# Crystals of space group Cmc2_1 compared by net spin moments per atom

Using r2SCAN in VASP 6.6.1, net spin moments per atom were calculated for 9 crystals of space group Cmc2_1, and the table gives the results. All structures come from an earlier relaxation with PBE+U, a different method. The mean atomic mass needs no calculation of the crystal, since the formula fixes it.

```
crystal,mean atomic mass (u),net moment per atom (μB)
LiFeF3,24,0.000
Li2Fe3MoO8,29,0.286
Cr2GeO5,32,0.750
SrV2O4,36,0.572
BaNb2Cr2O9,41,0.429
Ca2Fe2PbO7,43,0.000
Ni3HgOF6,46,0.000
CaV2Pb2O7,56,0.000
La3FeO6,57,0.500
```

In this table the net spin moment per atom and the mean atomic mass show no clear relation. Calculations of this kind do not show whether all of these crystals can be made, and some of them exist only on paper.